### Substitution energy and gap between filled and empty levels of bismuth-doped crystals that contain oxygen

The substitution energy and gap between filled and empty levels given below were computed for 7 bismuth-doped crystals that contain oxygen at the PBEsol level, with SIESTA used for all runs.

| crystal | crystal structure | defect | substitution energy (eV) | gap between filled and empty levels (eV) |
|---|---|---|---|---|
| Cd2SnO4 | Pbam | Bi-doped, cell of 28 atoms | 2.445 | 0.000 |
| LiTaGeO5 | C2/c | Bi-doped, cell of 32 atoms | 3.424 | 0.392 |
| Sc2ZnSnO6 | R3 | Bi-doped, cell of 40 atoms | 2.538 | 0.200 |
| SrSnO3 | Imma | Bi-doped, cell of 30 atoms | 2.704 | 0.000 |
| Sr3ZrTi2O9 | P-3m1 | Bi-doped, cell of 45 atoms | 9.071 | 0.106 |
| SnSiO4 | C222_1 | Bi-doped, cell of 24 atoms | 2.328 | 0.368 |
| Ba2TiSnO6 | Amm2 | Bi-doped, cell of 40 atoms | 8.024 | 0.000 |

The lowest substitution energy is obtained for Bi-doped SnSiO4 (2.328 eV) and the highest substitution energy for Bi-doped Sr3ZrTi2O9 (9.071 eV). No clear relation between substitution energy and gap between filled and empty levels is seen in this table.